**Point defects in crystals that contain germanium: defect formation energy, outward shift of the neighbours and maximum shift of a host atom**

Here we collect 10 point defects in crystals that contain germanium and list their defect formation energy, outward shift of the neighbours and maximum shift of a host atom. All values were calculated with PBEsol, using GPAW 26.7.0.

| crystal | crystal structure | defect | defect formation energy (eV) | mean outward shift of neighbours (Å) | max. shift of a host atom (Å) |
|---|---|---|---|---|---|
| Ge7C | P3m1 | Ge vacancy (site 5 of 7), cell of 31 atoms | 1.66 | -0.47 | 0.6 |
| Si9Ge | I-4m2 | Ge-on-Si antisite (site 4 of 5), cell of 50 atoms | 0.05 | 0.04 | 0.0 |
| Si7Ge | R3m | Si vacancy (site 3 of 7), cell of 31 atoms | 2.42 | -0.17 | 0.3 |
| Si4Ge7Sn | P3m1 | Ge-on-Si antisite (site 1 of 4), cell of 36 atoms | -0.07 | 0.04 | 0.0 |
| GeSn3O8 | Cmmm | Sn vacancy (site 1 of 2), cell of 23 atoms | 11.88 | 0.06 | 0.1 |
| Si3Ge2Sn | P3m1 | Si-on-Sn antisite, cell of 24 atoms | -0.35 | -0.16 | 0.2 |
| GeTe | R3m | Te-on-Ge antisite, +1.6% biaxial strain in the (0001) plane, cell of 32 atoms | 0.75 | 0.11 | 0.2 |
| SiGe7 | Pmm2 | Ge vacancy (site 4 of 5), +3% biaxial strain in the (100) plane, cell of 31 atoms | 3.24 | -0.30 | 0.5 |
| Ca2Ge2Sn | P4/mbm | Sn-on-Ca antisite, cell of 30 atoms | 2.07 | 0.01 | 0.0 |
| SiGe | P3m1 | Ge vacancy (next to 1 Ge and 3 Si), cell of 31 atoms | 2.87 | -0.19 | 0.6 |

Here outward shift of the neighbours and maximum shift of a host atom tend to go in opposite directions: where the outward shift of the neighbours is larger, the maximum shift of a host atom is mostly smaller. A counterexample is the Te-on-Ge antisite in GeTe, which has a larger outward shift of the neighbours than the Sn-on-Ca antisite in Ca2Ge2Sn (0.11 Å against 0.01 Å) and still a maximum shift of a host atom that is larger (0.2 Å against 0.0 Å). The largest outward shift of the neighbours in the table belongs to the Te-on-Ge antisite in GeTe, at 0.11 Å, and the smallest to the Ge vacancy in Ge7C, at -0.47 Å.

All defects here are neutral. Their energies refer to atoms exchanged with the pure elements.